Crystals of space group Imm2 that contain oxygen and their computed effective hole mass, band gap and effective electron mass

We computed effective hole mass, band gap and effective electron mass with PBE in Quantum ESPRESSO 7.5 for 10 crystals of space group Imm2 that contain oxygen, and the table gives the results. Unlike the other columns, the mean atomic mass needs no calculation, since the formula fixes it.

| crystal | hole mass (mₑ) | mean atomic mass (u) | band gap (eV) | electron mass (mₑ) |
|---|---|---|---|---|
| LuScTa2O8 | 2.220 | 59.15 | 3.3 | 1.004 |
| Mg4Zn3O7 | 2.170 | 28.95 | 2.1 | 0.276 |
| Si3SnO8 | 1.432 | 27.58 | 3.1 | 0.355 |
| CaHfAl2O6 | 1.189 | 36.85 | 4.3 | 1.156 |
| ScTa2AlO8 | 2.124 | 46.82 | 2.8 | 0.914 |
| HfAl2PbO6 | 1.274 | 53.56 | 3.1 | 1.154 |
| HfTiSn2O8 | 1.842 | 49.31 | 1.9 | 0.664 |
| Mg3ZnO4 | 1.998 | 25.29 | 2.4 | 0.309 |
| ScAlBi2O6 | 1.286 | 58.59 | 1.7 | 0.673 |
| MgZn6O7 | 0.530 | 37.76 | 0.9 | 0.172 |

At one end of the band gap range we find CaHfAl2O6 with 4.3 eV, and at the other end MgZn6O7 with 0.9 eV. There is a clear tendency in the table for a larger band gap to come with a larger effective electron mass.

The tendency does not hold for Mg3ZnO4 and ScAlBi2O6. The band gap is 2.4 eV for Mg3ZnO4 and 1.7 eV for ScAlBi2O6, while the effective electron mass is 0.309 mₑ and 0.673 mₑ respectively, so the effective electron mass of Mg3ZnO4 is smaller. Among the crystals that contain zinc, 3 in number, the mean band gap is 1.8 eV. For the other crystals it is 2.9 eV.